Results for crystals of three elements: band gaps

We calculated band gaps for 10 crystals of three elements. The runs used r2SCAN in VASP 6.6.1. Results are in the table. Geometry relaxation was done with a different method, LDA, before these calculations. Mean atomic mass comes from the chemical formula, not from the calculations.

| crystal | band gap (eV) | mean atomic mass (u) |
|---|---|---|
| AlGaO3 (C2/m) | 4.1 | 29 |
| ZrTiO4 (Pmmn) | 2.7 | 34 |
| Mg3ZnS4 (P4/mmm) | 1.6 | 33 |
| Sr2FeI6 (Fm-3m) | 1.4 | 110 |
| AgTcO4 (I4_1/a) | 1.3 | 45 |
| CsPb4As3 (P4/mmm) | 0.0 | 148 |
| CoPd6Si (P4/mmm) | 0.0 | 91 |
| TaNbN2 (P-6m2) | 0.0 | 75 |
| NbMoO4 (P-42_1m) | 0.0 | 42 |
| In2Pt8Se (P4/mmm) | 0.0 | 170 |

Crystals with a higher mean atomic mass mostly have a smaller band gap. An exception: Sr2FeI6 has a higher mean atomic mass than NbMoO4 (110 u, 42 u), but a larger band gap (1.4 eV, 0.0 eV). Grouped by whether they contain oxygen: mean band gap is 2.0 eV for the 4 that do and 0.5 eV for those that do not.